The table lists the minimum direct gap, surface energy, electron affinity and ionisation energy of 11 films that contain mercury, as calculated with PBEsol in VASP 6.6.1.

```json
[
  {"crystal": "Hg2P3Cl(001)", "crystal structure": "C2/c", "film": "11.2 Å", "minimum direct gap (eV)": 0.40, "surface energy (J/m²)": 0.6, "electron affinity (eV)": 4.812, "ionisation energy (eV)": 5.150},
  {"crystal": "Mg3HgSe2S2(11-20)", "crystal structure": "P3m1", "film": "10.4 Å", "minimum direct gap (eV)": 1.76, "surface energy (J/m²)": 0.4, "electron affinity (eV)": 4.138, "ionisation energy (eV)": 5.896},
  {"crystal": "ZnCd2HgO4(11-20)", "crystal structure": "P3m1", "film": "3.5 Å", "minimum direct gap (eV)": 1.45, "surface energy (J/m²)": 0.4, "electron affinity (eV)": 4.199, "ionisation energy (eV)": 5.497},
  {"crystal": "Zn3CdHgSe5(100)", "crystal structure": "Imm2", "film": "6.2 Å", "minimum direct gap (eV)": 1.22, "surface energy (J/m²)": 0.4, "electron affinity (eV)": 4.117, "ionisation energy (eV)": 5.333},
  {"crystal": "CdHgS2(100)", "crystal structure": "Pna2_1", "film": "7.2 Å", "minimum direct gap (eV)": 1.12, "surface energy (J/m²)": 0.3, "electron affinity (eV)": 4.599, "ionisation energy (eV)": 5.723},
  {"crystal": "MgBeHgS3(11-20)", "crystal structure": "P3m1", "film": "3.9 Å", "minimum direct gap (eV)": 2.48, "surface energy (J/m²)": 0.2, "electron affinity (eV)": 3.468, "ionisation energy (eV)": 5.952},
  {"crystal": "Cd2Hg3Te3Se2(100)", "crystal structure": "Imm2", "film": "6.8 Å", "minimum direct gap (eV)": 0.81, "surface energy (J/m²)": 0.2, "electron affinity (eV)": 4.213, "ionisation energy (eV)": 5.023},
  {"crystal": "HgCdSe2(11-20)", "crystal structure": "P3m1", "film": "8.7 Å", "minimum direct gap (eV)": 1.09, "surface energy (J/m²)": 0.2, "electron affinity (eV)": 4.525, "ionisation energy (eV)": 5.619},
  {"crystal": "CdHg4Te5(100)", "crystal structure": "I-4m2", "film": "6.9 Å", "minimum direct gap (eV)": 0.79, "surface energy (J/m²)": 0.2, "electron affinity (eV)": 4.134, "ionisation energy (eV)": 4.924},
  {"crystal": "Hg3SeS2(100)", "crystal structure": "I-4m2", "film": "8.4 Å", "minimum direct gap (eV)": 0.62, "surface energy (J/m²)": 0.2, "electron affinity (eV)": 4.790, "ionisation energy (eV)": 5.413},
  {"crystal": "Hg2AsI(11-20)", "crystal structure": "R3m", "film": "9.0 Å", "minimum direct gap (eV)": 1.29, "surface energy (J/m²)": 0.1, "electron affinity (eV)": 3.941, "ionisation energy (eV)": 5.224}
]
```

- A tendency can be seen for the minimum direct gap to be larger in crystals whose ionisation energy is higher.
- HgCdSe2(11-20) and Hg2AsI(11-20) go against this. Although the ionisation energy of HgCdSe2(11-20) (5.619 eV) is higher than that of Hg2AsI(11-20) (5.224 eV), a smaller minimum direct gap is obtained for HgCdSe2(11-20): 1.09 eV against 1.29 eV.
- The ionisation energy of MgBeHgS3(11-20), 5.952 eV, is the highest value in the table. At the other end, 4.924 eV is obtained for CdHg4Te5(100).
- The 4 crystals that contain sulfur have a mean ionisation energy of 5.746 eV, the others one of 5.253 eV.